Calculations with MACE-MPA-0 in MACE yield the density and mean nearest-neighbour distance of the 7 crystals that contain iron in the table.

```json
[
  {"crystal": "FeNi2PO6", "structure": "R3", "density (g/cm³)": 5.30, "mean nearest-neighbour distance (Å)": 1.824},
  {"crystal": "FeNi2Pt", "structure": "P3m1", "density (g/cm³)": 11.95, "mean nearest-neighbour distance (Å)": 2.550},
  {"crystal": "FeSO4", "structure": "Cmcm", "density (g/cm³)": 3.42, "mean nearest-neighbour distance (Å)": 1.583},
  {"crystal": "FeNi3S8", "structure": "R-3", "density (g/cm³)": 4.77, "mean nearest-neighbour distance (Å)": 2.179},
  {"crystal": "InFe2Co4Si", "structure": "R-3m", "density (g/cm³)": 8.35, "mean nearest-neighbour distance (Å)": 2.375},
  {"crystal": "FePd3", "structure": "I4/mmm", "density (g/cm³)": 10.56, "mean nearest-neighbour distance (Å)": 2.748},
  {"crystal": "Sc3Zr2HfFeTe2", "structure": "Pm", "density (g/cm³)": 6.92, "mean nearest-neighbour distance (Å)": 2.805}
]
```

The mean nearest-neighbour distance of Sc3Zr2HfFeTe2, 2.805 Å, is the largest in the table, and that of FeSO4, 1.583 Å, is the smallest. Crystals with a higher density tend to have a larger mean nearest-neighbour distance as well. The tendency does not hold for FeNi2Pt and Sc3Zr2HfFeTe2: the density of FeNi2Pt is higher (11.95 g/cm³ against 6.92 g/cm³), but its mean nearest-neighbour distance, 2.550 Å, is smaller than that of Sc3Zr2HfFeTe2, 2.805 Å.

Calculations of this kind do not show whether all of these crystals can be made, and some exist only on paper.